## Mean nearest-neighbour distance, electron affinity and surface energy of films with (100) faces

Using r2SCAN in VASP, mean nearest-neighbour distance, electron affinity and surface energy were calculated for 19 films with (100) faces, and the table gives the results.

```
crystal           crystal structure    film  mean nearest-neighbour distance (Å)  electron affinity (eV)  surface energy (J/m²)
SiO2(100)                    rutile   4.2 Å                                 1.69                    3.78                    1.3
SiGeO4(100)                    Cmmm   6.1 Å                                 1.74                    4.57                    1.1
Al2O3(100)                     C2/m  11.5 Å                                 1.78                    1.94                    0.8
Sr2MgWO6(100)                  I4/m   8.3 Å                                 1.99                    3.41                    1.5
Sr2ZrTiO6(100)                 I4/m  11.2 Å                                 2.05                    2.92                    1.2
ScIn2N3(100)                 Cmc2_1  10.7 Å                                 2.10                    4.09                    1.5
YScInN3(100)                   C2/m  14.7 Å                                 2.21                    2.31                    2.5
YSc2In3N6(100)                 C2/m  20.9 Å                                 2.28                    2.65                    1.3
Zn2CdSeS2(100)                I-4m2   4.0 Å                                 2.32                    3.37                    0.4
Al2AsP(100)                  Pmn2_1   5.9 Å                                 2.35                    4.36                    0.9
Ga5As4P(100)                   Imm2   4.0 Å                                 2.35                    3.57                    0.6
ZrS2(100)                    Pca2_1   6.4 Å                                 2.43                    3.07                    1.0
ThSO(100)                    P4/nmm   7.9 Å                                 2.48                    2.59                    1.1
AlIn2SbAs2(100)                Imm2   4.4 Å                                 2.54                    3.69                    0.5
Cs2S3(100)                   Cmc2_1  15.1 Å                                 2.63                    2.52                    0.2
CsCrCl3(100)                   C2/m  18.6 Å                                 2.64                    2.75                    0.1
GaIn3Te2Se2(100)                 C2   4.1 Å                                 2.66                    3.84                    0.2
Pb2SeS(100)                  P4/nmm   4.2 Å                                 2.77                    3.07                    0.2
Cs2PdI6(100)                 I4/mmm   4.6 Å                                 2.97                    4.85                    0.1
```

Looking at the electron affinity alone, the range runs from 1.94 eV for Al2O3(100) to 4.85 eV for Cs2PdI6(100). The electron affinity does not follow the surface energy in any clear way across these crystals.